# Electron affinity, minimum direct gap and ionisation energy across single layers

These are calculated values, not measured ones: electron affinity, minimum direct gap and ionisation energy for 11 single layers, computed with PBEsol using GPAW 26.7.0. All geometries come from an earlier relaxation with PBE.

| crystal | electron affinity (eV) | minimum direct gap (eV) | ionisation energy (eV) |
|---|---|---|---|
| GaSb3Te4Se2 | 4.393 | 0.59 | 4.95 |
| Sb2Se3 | 4.568 | 0.81 | 5.27 |
| BiSb3Se6 | 5.117 | 0.91 | 5.63 |
| GeBiSbSe4 | 4.876 | 0.97 | 5.59 |
| BiSbTeSe2 | 4.939 | 1.11 | 5.71 |
| CaSnO2 | 1.818 | 2.03 | 3.73 |
| ZnSnO2 | 2.614 | 2.72 | 5.09 |
| LiGaCl4 | 4.586 | 3.29 | 7.83 |
| LiInCl4 | 4.650 | 3.42 | 8.04 |
| TiSnF8 | 6.544 | 3.85 | 10.39 |
| LiAlCl4 | 3.101 | 4.60 | 7.62 |

There is a tendency for the minimum direct gap to be larger where the ionisation energy is higher. The trend breaks for Sb2Se3 and CaSnO2. Although Sb2Se3 has the higher ionisation energy of the two (5.27 eV and 3.73 eV), its minimum direct gap is smaller, at 0.81 eV against 2.03 eV. GaSb3Te4Se2 sits at the low end with a minimum direct gap of 0.59 eV, and LiAlCl4 at the high end with 4.60 eV. The mean minimum direct gap is 0.88 eV among the 5 crystals that contain selenium and 3.32 eV among the others.